Comparison of films with (111) faces by work function and density of states near the Fermi level

Runs with WC in Quantum ESPRESSO 7.5 give the work function and density of states near the Fermi level of 7 films with (111) faces shown below. A prior relaxation with PBEsol supplies the structures used here.

```
crystal     crystal structure                    film  work function (eV)  DOS within 0.2 eV of the Fermi level (states/eV per atom)
W(111)                    bcc                  14.6 Å                 4.3                                                       0.43
Cd3Pd(111)                  –  7 Å, Cd at the surface                 4.4                                                       0.45
Ag(111)                     –  9 Å, Ag at the surface                 4.6                                                       0.31
Al3Rh(111)         Cu3Au type                   4.4 Å                 4.7                                                       0.36
Fe3Ni(111)         Cu3Au type                   8.0 Å                 5.0                                                       1.15
AgPd(111)                   –  9 Å, Pd at the surface                 5.3                                                       0.54
Pd(111)                   fcc                   4.5 Å                 5.4                                                       2.34
```

Of all entries, Pd(111) has the highest density of states near the Fermi level, 2.34 states/eV per atom, and Ag(111) the lowest, 0.31 states/eV per atom. Sorting by work function roughly sorts by density of states near the Fermi level too: the larger the work function, the higher the density of states near the Fermi level, on the whole. Not every pair follows the rule. The work function of Ag(111) is larger than that of W(111), 4.6 eV against 4.3 eV, yet its density of states near the Fermi level, 0.31 states/eV per atom, is lower than that of W(111), 0.43 states/eV per atom.